This page collects the effective electron mass, maximum zone-centre phonon frequency without LO shift, density and volume per atom of 8 crystals of three elements, as calculated with PBE in VASP 6.6.1.

| crystal | structure | electron mass (mₑ) | max. phonon at Γ, no LO shift (cm⁻¹) | density (g/cm³) | volume per atom (Å³) |
|---|---|---|---|---|---|
| LiPbI3 | cubic perovskite | 0.17 | 71.4 | 3.9 | 51.081 |
| Ba2I2O | Cmmm | 0.61 | 316.1 | 5.0 | 36.520 |
| K2PdCl6 | Fm-3m | 0.73 | 328.1 | 2.7 | 27.409 |
| AlGa4As5 | R3m | 0.02 | 358.2 | 4.8 | 23.729 |
| YHF2 | P4/mmm | 1.87 | 1327.6 | 2.6 | 20.332 |
| Be3HgS4 | P3m1 | 0.35 | 625.2 | 4.3 | 17.047 |
| Sc2CdO4 | spinel | 0.36 | 607.4 | 4.7 | 13.413 |
| Mg2ZnO3 | P-3m1 | 0.30 | 599.9 | 4.6 | 9.788 |

The maximum zone-centre phonon frequency without LO shift and the volume per atom run roughly against each other in this table, in that a higher maximum zone-centre phonon frequency without LO shift usually comes with a smaller volume per atom. This does not hold for YHF2 and Mg2ZnO3. The maximum zone-centre phonon frequency without LO shift of YHF2 is higher (1327.6 cm⁻¹ against 599.9 cm⁻¹), but its volume per atom of 20.332 Å³ is larger than the 9.788 Å³ of Mg2ZnO3. In this set, LiPbI3 has the lowest maximum zone-centre phonon frequency without LO shift, at 71.4 cm⁻¹, and YHF2 the highest maximum zone-centre phonon frequency without LO shift, at 1327.6 cm⁻¹.